Band gaps of crystals that contain phosphorus

Below are the band gaps of 10 crystals that contain phosphorus. None of these numbers are measured. They come from WC calculations done in ABINIT. For the structures themselves, a relaxation with PBE was done first, and these calculations start from it. The mean atomic mass column comes from the chemical formula alone, not from the calculations.

| crystal | band gap (eV) | mean atomic mass (u) |
|---|---|---|
| ScPO4 (I4_1/amd) | 4.53 | 23.3 |
| Al4P3N (R3m) | 0.34 | 26.9 |
| Li3PSe2S2 (Fmm2) | 2.17 | 34.2 |
| Li3PSe2S2 (P-42m) | 1.82 | 34.2 |
| Y2AsPO8 (I-4m2) | 3.97 | 34.3 |
| Li3PSe4 (I-42m) | 1.80 | 46.0 |
| GaP (zinc blende) | 1.46 | 50.3 |
| Al4B2Sb4AsP (P3m1) | 0.00 | 60.2 |
| Ba3ZnP2S (P4/mmm) | 0.26 | 81.6 |
| Ga3InSb3P (R3m) | 0.00 | 90.0 |

The band gap and the mean atomic mass broadly run in opposite directions here. A larger band gap usually means a lower mean atomic mass, though not in every case. An example that does not fit is Y2AsPO8 against Al4P3N: 3.97 eV against 0.34 eV in band gap, but 34.3 u against 26.9 u in mean atomic mass, so the mean atomic mass of Y2AsPO8 is higher.